# Calculated maximum gap near the Fermi level and maximum atomic spin moment of point defects in crystals that contain tin

This table lists the maximum gap near the Fermi level and maximum atomic spin moment of 6 point defects in crystals that contain tin, which I calculated with PBE+D3(BJ) in CP2K 2026.2. I took the crystal structures as relaxed with PBE and did not relax them again.

\begin{tabular}{lrrrr}
\hline
crystal & crystal structure & defect & max. gap near the Fermi level (eV) & max. spin moment of an atom (μB) \\
\hline
GeSnO4 & Cmmm & F interstitial, cell of 25 atoms & 0.900 & 0.76 \\
Cs2SnI3Br3 & Fmm2 & 16.7\% S & 2.067 & 0.59 \\
SnS2 & – & As-doped, sheet, cell of 36 atoms & 1.027 & 0.47 \\
Mg4Si3SnN8 & C2 & Mg-on-Si antisite (site 2 of 2), cell of 32 atoms & 2.583 & 0.41 \\
CdSnF6 & R-3 & Bi-doped, +3\% biaxial strain in the (0001) plane, cell of 32 atoms & 2.466 & 0.32 \\
SnO2 & – & 14.3\% In, sheet & 2.429 & 0.16 \\
\hline
\end{tabular}

On the whole, a larger maximum gap near the Fermi level goes with a smaller maximum atomic spin moment in this table. Compare the Mg-on-Si antisite in Mg4Si3SnN8 with SnO2 with 14.3% In. With 2.583 eV against 2.429 eV, the Mg-on-Si antisite in Mg4Si3SnN8 has a larger maximum gap near the Fermi level, yet its maximum atomic spin moment of 0.41 μB is larger than the 0.16 μB of SnO2 with 14.3% In. Of all the crystals here, the Mg-on-Si antisite in Mg4Si3SnN8 has the largest maximum gap near the Fermi level (2.583 eV) and the F interstitial in GeSnO4 the smallest maximum gap near the Fermi level (0.900 eV).